Table of mean nearest-neighbour distance and lattice parameter c for crystals of space group I-42d that contain arsenic

The table lists the mean nearest-neighbour distance and lattice parameter c of 10 crystals of space group I-42d that contain arsenic, calculated with PET-MAD-S 1.6 in UPET.

\begin{tabular}{lrr}
\hline
crystal & mean nearest-neighbour distance (Å) & c (Å) \\
\hline
GaAlAs2 & 2.4575 & 11.3576 \\
CdSiAs2 & 2.4381 & 10.9619 \\
BeGeAs2 & 2.3058 & 10.8994 \\
CdPbAs2 & 2.6674 & 12.3732 \\
BeSnAs2 & 2.3637 & 11.2959 \\
In2AsP & 2.5807 & 11.9937 \\
AlInAs2 & 2.5057 & 11.7205 \\
CdGeAs2 & 2.4985 & 11.2764 \\
CdSnAs2 & 2.6365 & 12.0045 \\
SiSnAs2 & 2.5013 & 8.4889 \\
\hline
\end{tabular}

The mean nearest-neighbour distance ranges from 2.3058 Å for BeGeAs2 to 2.6674 Å for CdPbAs2. In most cases, a crystal with a larger mean nearest-neighbour distance also has a larger lattice parameter c.

SiSnAs2 runs against this: its mean nearest-neighbour distance is larger than that of BeSnAs2 (2.5013 Å against 2.3637 Å), yet its lattice parameter c is smaller (8.4889 Å against 11.2959 Å). Down one group of the periodic table, the mean nearest-neighbour distance rises at every step: CdSiAs2 2.4381 Å, CdGeAs2 2.4985 Å, CdSnAs2 2.6365 Å, CdPbAs2 2.6674 Å.